## Calculated change in volume per atom and distance to the site's neighbours: point defects in crystals that contain tantalum

The table below lists the change in volume per atom and distance to the site's neighbours of 9 point defects in crystals that contain tantalum, calculated with PBEsol in VASP.

```json
[
  {"crystal": "TaNbC", "crystal structure": "P3m1", "defect": "16.7% V", "change in volume (%)": -1.8, "mean distance to neighbours (Å)": 2.08},
  {"crystal": "TaNbSb2", "crystal structure": "Imm2", "defect": "11.1% W", "change in volume (%)": -0.4, "mean distance to neighbours (Å)": 2.76},
  {"crystal": "TaAs2", "crystal structure": "C2/m", "defect": "25% Nb", "change in volume (%)": 0.0, "mean distance to neighbours (Å)": 2.84},
  {"crystal": "HfTa2NbN4", "crystal structure": "P-6m2", "defect": "Zr-doped, cell of 32 atoms", "change in volume (%)": 0.2, "mean distance to neighbours (Å)": 2.26},
  {"crystal": "TaNbN2", "crystal structure": "Pmm2", "defect": "12.5% C", "change in volume (%)": 0.6, "mean distance to neighbours (Å)": 2.22},
  {"crystal": "TaCu3S4", "crystal structure": "P-43m", "defect": "12.5% Cl", "change in volume (%)": 0.7, "mean distance to neighbours (Å)": 2.76},
  {"crystal": "Ta", "crystal structure": "bcc", "defect": "6.25% Zr", "change in volume (%)": 1.3, "mean distance to neighbours (Å)": 2.89},
  {"crystal": "Ta2O5", "crystal structure": "Cmmm", "defect": "20% N", "change in volume (%)": 1.6, "mean distance to neighbours (Å)": 1.97},
  {"crystal": "Ta3Nb3B4C2", "crystal structure": "P-3m1", "defect": "Cl-doped, cell of 36 atoms", "change in volume (%)": 3.2, "mean distance to neighbours (Å)": 2.55}
]
```

The distance to the site's neighbours does not follow the change in volume per atom in any clear way here. The largest change in volume per atom in the table belongs to Cl-doped Ta3Nb3B4C2 and the smallest change in volume per atom to TaNbC with 16.7% V.